# Calculated maximum gap near the Fermi level and maximum atomic spin moment of point defects in crystals that contain oxygen

For 11 point defects in crystals that contain oxygen, the maximum gap near the Fermi level and maximum atomic spin moment were calculated with PBE+D3, using VASP 6.6.1, and the results are collected in the following table. The geometries were taken from an earlier relaxation carried out with PBEsol.

```
crystal    crystal structure                        defect  max. gap near the Fermi level (eV)  max. spin moment of an atom (μB)
Ba2CuClO2               R-3m  Cl vacancy, cell of 23 atoms                                1.15                               0.0
KCu3O2                  R-3m  Cu vacancy, cell of 23 atoms                                1.28                               0.1
Si2N2O                Cmc2_1   N vacancy, cell of 29 atoms                                1.82                               0.1
SiGeO4                    C2    Al-doped, cell of 36 atoms                                3.83                               0.2
ZnO                 wurtzite     N-doped, cell of 36 atoms                                0.63                               0.2
ZnCdO2                   R3m  Cd vacancy, cell of 27 atoms                                0.26                               0.3
SiO2                I4_1/amd    Ag-doped, cell of 30 atoms                                3.96                               0.4
Ga2O3                   R-3c  Ga vacancy, cell of 39 atoms                                2.62                               0.4
CdSO4                 Pmn2_1     P-doped, cell of 24 atoms                                1.17                               0.4
ZnIn4CdO8              F-43m  In vacancy, cell of 27 atoms                                0.99                               0.4
CdSeO3                  Pnma                       4.17% N                                2.31                               0.5
```

Of the crystals listed, Ag-doped SiO2 has the largest maximum gap near the Fermi level (3.96 eV), while the Cd vacancy in ZnCdO2 has the smallest maximum gap near the Fermi level (0.26 eV). For the crystals listed here, the maximum atomic spin moment cannot be predicted from the maximum gap near the Fermi level in any clear way. The table may be divided into the 3 crystals that contain silicon and the others. The mean maximum gap near the Fermi level is 3.20 eV in the first group and 1.30 eV in the second.